Values of elastic constant C13 and volume per atom were calculated for 16 crystals that contain tin using PET-MAD-S 1.6 in UPET and are tabulated here.

```
crystal     structure  C13 (GPa)  volume per atom (Å³)
Sn5Te4S        I4/mmm       7.68                  31.1
GeSnTeS        P4/mmm       9.04                  26.5
SnPb2TeSe2     I4/mmm      12.28                  30.6
LiSn2As2         R-3m      17.11                  23.5
ZnSnBi2           R3m      19.94                  34.6
HfSnH4           R-3m      23.33                  11.0
ZnSnSbAs          R3m      26.01                  28.3
MgZnSnSe4         I-4      27.90                  27.2
Si4GeSn5          R3m      34.60                  27.5
BeAg2SnSe4      I-42m      42.72                  24.5
Ge2SnS3         P-3m1      43.57                  21.5
CuAu2Sn3     P6_3/mmc      54.14                  21.5
MgSnN2            R3m      55.57                  14.1
CuAgSn         I4/mmm      68.99                  18.4
Cd3Pt2Sn          R3m      82.26                  21.8
Pd5SiSn           R3m     115.56                  16.6
```

The volume per atom mostly decreases as the elastic constant C13 increases, with some exceptions. One exception is Cd3Pt2Sn compared with HfSnH4. Its elastic constant C13 of 82.26 GPa exceeds the 23.33 GPa of HfSnH4, while its volume per atom of 21.8 Å³ is larger than the 11.0 Å³ of HfSnH4. Across the table, ZnSnBi2 is at the top end of the volume per atom range with 34.6 Å³, and HfSnH4 is at the bottom end with 11.0 Å³. Of the crystals listed, 3 contain zinc. Their mean volume per atom is 30.0 Å³, while the others average 22.2 Å³.